The table lists the effective electron mass, formation energy and effective hole mass of 10 crystals that contain tin, calculated with r2SCAN in the unnamed plane-wave code.

```
crystal,structure,electron mass (mₑ),formation energy (eV/atom),hole mass (mₑ)
Si9Ge2Sn,Cm,0.27,0.05,0.20
GaAuSnS4,I-4,0.19,-0.47,0.43
Sn4Se7S,C2,0.28,-0.39,0.53
ZrHfSn2O6,R3m,0.43,-2.68,0.96
MgSn3O4,Cm,0.64,-1.65,1.18
Si5SnN8,Pm,0.52,-0.94,1.22
Si3SnO8,Pmm2,0.37,-2.48,1.38
HfSnS4,Cm,0.43,-0.95,1.39
Hf2SiSnO8,Imm2,0.44,-2.94,1.73
MgGeSn2O6,R3,0.75,-1.79,1.99
```

In most cases, the crystals with the higher formation energy have the smaller effective hole mass. Compare HfSnS4 with ZrHfSn2O6: formation energy -0.95 eV/atom against -2.68 eV/atom, effective hole mass 1.39 mₑ against 0.96 mₑ. The formation energy of HfSnS4 is higher, and still its effective hole mass is larger. For the 5 crystals that contain oxygen, the mean formation energy is -2.31 eV/atom. For the rest it is -0.54 eV/atom.